**Computed values of minimum optical phonon frequency, maximum zone-centre phonon frequency without LO shift and mean nearest-neighbour distance for crystals of 5 elements**

Listed here are 19 crystals of 5 elements together with their minimum optical phonon frequency, maximum zone-centre phonon frequency without LO shift and mean nearest-neighbour distance, each value having been calculated at the MACE-MPA-0 level in MACE 0.3.16.

```
crystal                min. optical phonon at Γ (cm⁻¹)  max. phonon at Γ, no LO shift (cm⁻¹)  mean nearest-neighbour distance (Å)
RbSrLaTeO6 (F-43m)                             -122.49                                   712                               2.2157
Y3AlSi6N8O6 (Cm)                               -120.37                                  1083                               1.7707
BaCaLaAsO6 (F-43m)                             -157.58                                   731                               2.1349
LiTaNbHO6 (R3)                                -1440.79                                  1347                               1.7686
Ti2MnAl2FePt2 (P-4m2)                            78.08                                   308                               2.6135
LaScInBiO6 (Pm)                                 -66.66                                   613                               2.1428
Al6Co2NiCuRh2 (Pmm2)                             52.73                                   344                               2.4979
Na12In2CuAgO8 (Amm2)                             35.32                                   589                               2.1826
BaSrHfPbO6 (F-43m)                             -153.07                                   748                               2.2636
BaSrZrNbO6 (Pmmm)                               -63.66                                   621                               2.2403
SrHfTiPbO6 (Pmmm)                              -240.92                                   772                               2.1669
SrTiRuPbO6 (P4mm)                               -63.47                                   647                               2.1303
NaLiSc2Hf4O12 (Pm)                               66.04                                   766                               2.0602
CaMg5GeSnO2 (Amm2)                               71.55                                   351                               2.3478
Li4Zr2SiGeO10 (P-4m2)                          -176.64                                   885                               1.8531
SrCaNbGaO6 (I-4)                                -98.44                                   771                               2.1106
RbCaHfNbO6 (F-43m)                             -171.33                                   841                               2.2013
BaSrSnPbO6 (P3m1)                              -132.46                                   565                               2.2114
BaCaNbFeO6 (F-43m)                             -172.47                                   766                               2.1837
```

As a rule, those crystals whose maximum zone-centre phonon frequency without LO shift is higher have a mean nearest-neighbour distance that is smaller. An exception is BaSrHfPbO6 compared with Na12In2CuAgO8. Its maximum zone-centre phonon frequency without LO shift is higher: 748 cm⁻¹ versus 589 cm⁻¹. Its mean nearest-neighbour distance is larger: 2.2636 Å versus 2.1826 Å.

RbCaHfNbO6 and SrTiRuPbO6 also run against the tendency: the maximum zone-centre phonon frequency without LO shift is higher for RbCaHfNbO6, at 841 cm⁻¹ compared with 647 cm⁻¹, while the mean nearest-neighbour distance of RbCaHfNbO6, 2.2013 Å, is larger than that of SrTiRuPbO6, 2.1303 Å. At the upper end of the range of mean nearest-neighbour distances stands Ti2MnAl2FePt2 with 2.6135 Å, and at the lower end LiTaNbHO6 with 1.7686 Å.

Imaginary frequencies are listed in the table as negative numbers by convention, and their presence shows that the structure, as considered here, is not stable.